## Ionisation energy and band gap across films with (11-20) faces

I ran PBEsol calculations in SIESTA 5.4.2 for 14 films with (11-20) faces. The table gives their ionisation energy and band gap. The crystal structures had been relaxed beforehand with PBE, a different method from the one used here.

```
crystal             crystal structure             film  ionisation energy (eV)  band gap (eV)
Ga3AlAs4(11-20)                  P3m1            8.1 Å                    5.22            1.5
Si2Ge(11-20)                     P3m1  7.9 Å, H-capped                    4.59            1.2
AlGa2As3(11-20)                  P3m1            6.1 Å                    5.14            0.3
ScAlO3(11-20)                     R3c           10.2 Å                    6.68            3.8
ZnAlInO4(11-20)                   R3m            6.6 Å                    6.21            1.7
BN(11-20)                    wurtzite            8.9 Å                    6.70            3.8
Ge2SnTe2Se(11-20)                P3m1            8.5 Å                    4.82            0.7
ZrSiC2(11-20)                     R3m            9.9 Å                    3.33            0.7
Ge2Sn(11-20)                     P3m1  6.4 Å, H-capped                    4.61            1.0
ScGaN2(11-20)                    P3m1            8.5 Å                    4.16            1.8
GaInSbAs(11-20)                   R3m            8.8 Å                    4.72            0.9
Ga2PN(11-20)                     P3m1            3.6 Å                    5.38            2.2
CsKPtBr3Cl3(11-20)                R3m            3.7 Å                    6.31            1.8
KSbO3(11-20)                      R-3            5.5 Å                    5.85            2.4
```

The highest ionisation energy belongs to BN(11-20), with 6.70 eV. The lowest belongs to ZrSiC2(11-20), with 3.33 eV. Crystals with a larger band gap mostly have a higher ionisation energy as well. It is a tendency, not a strict rule. ScGaN2(11-20) and AlGa2As3(11-20) go against this. ScGaN2(11-20) has the larger band gap, 1.8 eV against 0.3 eV. Yet its ionisation energy is lower, 4.16 eV against 5.14 eV.